For 8 sheets that contain sulfur, the effective hole mass, ionisation energy and layer spacing were computed at the PBE+D3(BJ) level with VASP 6.6.1. The results are collected in the table.

<table>
<tr><th>crystal</th><th>form</th><th>hole mass (mₑ)</th><th>ionisation energy (eV)</th><th>layer spacing (Å)</th></tr>
<tr><td>SI2O6</td><td>2 layers</td><td>0.8</td><td>7.280</td><td>4.2130</td></tr>
<tr><td>CuH2SO5</td><td>2 layers</td><td>2.4</td><td>7.001</td><td>5.0697</td></tr>
<tr><td>SnS2</td><td>5 layers</td><td>1.9</td><td>6.583</td><td>5.8406</td></tr>
<tr><td>Hf2SnS6</td><td>2 layers</td><td>0.4</td><td>6.521</td><td>5.8476</td></tr>
<tr><td>Sn2SeS3</td><td>3 layers</td><td>0.5</td><td>6.400</td><td>5.8891</td></tr>
<tr><td>MoS2</td><td>4 layers</td><td>0.7</td><td>5.247</td><td>6.0129</td></tr>
<tr><td>WMoS4</td><td>3 layers</td><td>0.7</td><td>5.223</td><td>6.0717</td></tr>
<tr><td>WS2</td><td>4 layers</td><td>0.6</td><td>5.076</td><td>6.0591</td></tr>
</table>

Crystals with a higher ionisation energy tend to have a smaller layer spacing. This tendency is not followed by WMoS4 and WS2. Although WMoS4 has the higher ionisation energy (5.223 eV against 5.076 eV), its layer spacing is larger (6.0717 Å against 6.0591 Å).